For 9 crystals that contain strontium, the density of states near the Fermi level, volume per atom and band gap were calculated with PBE using CP2K. The results are tabulated below.

| crystal | structure | DOS within 0.2 eV of the Fermi level (states/eV per atom) | volume per atom (Å³) | band gap (eV) |
|---|---|---|---|---|
| SrLi | CsCl type | 1.00 | 38.06 | 0.0 |
| SrNi2Ge2 | I4/mmm | 0.64 | 18.51 | 0.0 |
| SrPd2Sb2 | I4/mmm | 0.40 | 24.95 | 0.0 |
| SrAg2Si2 | I4/mmm | 0.29 | 20.56 | 0.0 |
| CsSrNbWO6 | F-43m | 0.25 | 13.59 | 0.0 |
| Sr2TiNbO6 | P4/mmm | 0.20 | 12.98 | 0.0 |
| Sr2Ru2N3F3 | Fmm2 | 0.20 | 18.25 | 0.0 |
| SrCuO2 | Cmcm | 0.18 | 15.07 | 0.0 |
| SrCuH3 | cubic perovskite | 0.05 | 10.72 | 0.0 |

Crystals with a larger volume per atom mostly had a higher density of states near the Fermi level as well. One case ran the other way: Sr2Ru2N3F3, with the larger volume per atom (18.25 Å³ against 13.59 Å³ for CsSrNbWO6), had a density of states near the Fermi level of 0.20 states/eV per atom, lower than the 0.25 states/eV per atom of CsSrNbWO6. The volume per atom of SrNi2Ge2 (18.51 Å³) was close to that of Sr2Ru2N3F3 (18.25 Å³). Their density of states near the Fermi level still differed clearly, at 0.64 states/eV per atom against 0.20 states/eV per atom.

PBE usually gives volumes slightly larger than measured, and so densities slightly too low.